We ran PBEsol calculations in VASP 6.6.1 on 6 crystals that contain nickel, and the table shows the resulting degrees of spin polarisation near the Fermi level. Note on the columns: the mean atomic mass follows from the formula alone and does not depend on the calculations.

\begin{tabular}{lrr}
\hline
crystal & mean atomic mass (u) & degree of spin polarisation (\%) \\
\hline
Ni2AgRh (P3m1) & 82.04 & 65.67 \\
FeNi6Pt (Pmm2) & 75.39 & 69.32 \\
FeCo3Ni3Pd (P-4m2) & 64.39 & 69.48 \\
Fe2Co5Ni (P4/mmm) & 58.13 & 61.44 \\
Ni2PCl (P3m1) & 45.95 & 44.21 \\
ScNiO3 (R-3c) & 30.33 & 21.05 \\
\hline
\end{tabular}

- Of all the crystals in the table, FeCo3Ni3Pd has the highest degree of spin polarisation near the Fermi level at 69.48 %, while ScNiO3 has the lowest at 21.05 %.
- On the whole, the degree of spin polarisation near the Fermi level follows the mean atomic mass: where the mean atomic mass is higher, the degree of spin polarisation near the Fermi level tends to be higher too.
- Ni2AgRh and FeCo3Ni3Pd break the pattern: Ni2AgRh has the higher mean atomic mass of the two (82.04 u versus 64.39 u), and still its degree of spin polarisation near the Fermi level (65.67 %) is lower than that of FeCo3Ni3Pd (69.48 %).
- If we separate out the 3 crystals that contain iron, their mean degree of spin polarisation near the Fermi level is 66.75 %, against 43.64 % for the remainder of the table.